Below are 12 point defects in crystals that contain rhodium. For each one, the table shows the density of states near the Fermi level and outward shift of the neighbours that come out of our PBEsol calculations in VASP.

| crystal | crystal structure | defect | DOS within 0.4 eV of the Fermi level (states/eV per atom) | mean outward shift of neighbours (Å) |
|---|---|---|---|---|
| Rh2P | antifluorite | Rh-on-P antisite, cell of 24 atoms | 0.5 | 0.10 |
| RhO2 | P4_2/mnm | Rh vacancy, cell of 23 atoms | 0.7 | 0.07 |
| ThRh3 | Cu3Au type | Th-on-Rh antisite, cell of 32 atoms | 0.8 | 0.07 |
| Al3CoNiRh | Immm | Rh-on-Co antisite (site 2 of 2), cell of 24 atoms | 0.5 | 0.05 |
| YRh2 | cubic Laves | Y-on-Rh antisite, cell of 24 atoms | 0.8 | 0.03 |
| Al2RhRu | P4/mmm | Rh-on-Ru antisite, cell of 32 atoms | 0.4 | 0.01 |
| Al2RhIr | P4/mmm | Al vacancy, cell of 31 atoms | 0.2 | 0.01 |
| Al4NiRhRu2 | Pmm2 | Ni-on-Al antisite (next to 6 Al, 2 Rh and 6 Ru), cell of 32 atoms | 0.4 | −0.02 |
| PtRh | R-3m | Rh-on-Pt antisite, cell of 32 atoms | 1.5 | −0.02 |
| TiRh3 | Cu3Au type | Ti vacancy, cell of 31 atoms | 1.0 | −0.02 |
| Rh | fcc | Rh vacancy, cell of 26 atoms | 1.4 | −0.03 |
| Ga2RhRu | Heusler | Rh vacancy, cell of 31 atoms | 0.4 | −0.05 |

If we scan the density of states near the Fermi level column, the Rh-on-Pt antisite in PtRh comes out on top and the Al vacancy in Al2RhIr ends up at the bottom. In this table, outward shift of the neighbours and density of states near the Fermi level don't track each other in any clear way. Group the 4 crystals that contain aluminium together, and their mean density of states near the Fermi level comes to 0.4 states/eV per atom. The rest come to 0.9 states/eV per atom.